**Computed minimum direct gaps for a set of crystals that contain oxygen**

For 14 crystals that contain oxygen, the minimum direct gaps were calculated with WC using FLEUR MaX-R8.1, and the results are given below. Prior to these calculations, all structures were relaxed with PBE. The mean atomic mass listed in the table follows from the formula of each crystal rather than from the computed results.

```
crystal                    mean atomic mass (u)  minimum direct gap (eV)
LuScAl2O6 (Pmma)                           37.0                     3.69
SrTiO3 (cubic perovskite)                  36.7                     2.15
YAlO3 (R32)                                32.8                     4.15
SrYGaO4 (I4mm)                             44.3                     3.96
BaSrO2 (P4/mmm)                            64.2                     2.25
TiO2 (fluorite)                            26.6                     1.75
La2O3 (P-3m1)                              65.2                     3.86
KNbO3 (cubic perovskite)                   36.0                     2.14
SrHfO3 (cubic perovskite)                  62.8                     3.90
BaSrO2 (R-3m)                              64.2                     2.59
La2ScAlO6 (R-3)                            44.6                     4.29
SrZrO3 (cubic perovskite)                  45.4                     3.57
Lu2O3 (R-3c)                               79.6                     3.95
CaO (rock salt)                            28.0                     3.95
```

The minimum direct gap ranges from 1.75 eV for TiO2 to 4.29 eV for La2ScAlO6. In this table, the mean atomic mass does not follow the minimum direct gap in any clear way.

Although the minimum direct gap is almost equal for SrHfO3 and CaO, at 3.90 eV and 3.95 eV, the mean atomic mass differs markedly: 62.8 u for SrHfO3 against 28.0 u for CaO. The 3 crystals that contain aluminium have a mean minimum direct gap of 4.04 eV, the remaining ones a mean of 3.10 eV. For the series SrTiO3 2.15 eV, SrZrO3 3.57 eV, SrHfO3 3.90 eV, where only one element changes down its group, the minimum direct gap is found to increase monotonically.